**Calculated degree of spin polarisation near the Fermi level and maximum atomic spin moment of crystals of two elements**

We ran r2SCAN calculations in VASP 6.6.1 for 7 crystals of two elements. The table shows the resulting degree of spin polarisation near the Fermi level and maximum atomic spin moment. Before the calculations, the structures were relaxed with rev-vdW-DF2.

| crystal | structure | degree of spin polarisation (%) | max. spin moment of an atom (μB) |
|---|---|---|---|
| CrSe2 | CdI2 type | 53.61 | 2.839 |
| FeI2 | CdI2 type | 100.00 | 3.505 |
| FeI3 | P6_3/mcm | 23.81 | 3.569 |
| FeBr2 | CdI2 type | 100.00 | 3.577 |
| FeCl2 | R-3m | 100.00 | 3.608 |
| CrBr2 | CdI2 type | 100.00 | 3.826 |
| FeCl3 | P6_3/mcm | 48.06 | 3.827 |

FeCl3 has the largest maximum atomic spin moment, at 3.827 μB. CrSe2 has the smallest maximum atomic spin moment, at 2.839 μB. The maximum atomic spin moment and the degree of spin polarisation near the Fermi level show no clear relation in this table. FeI3 and FeBr2 have nearly the same maximum atomic spin moment (3.569 μB and 3.577 μB). Their degree of spin polarisation near the Fermi level differs clearly: 23.81 % against 100.00 %.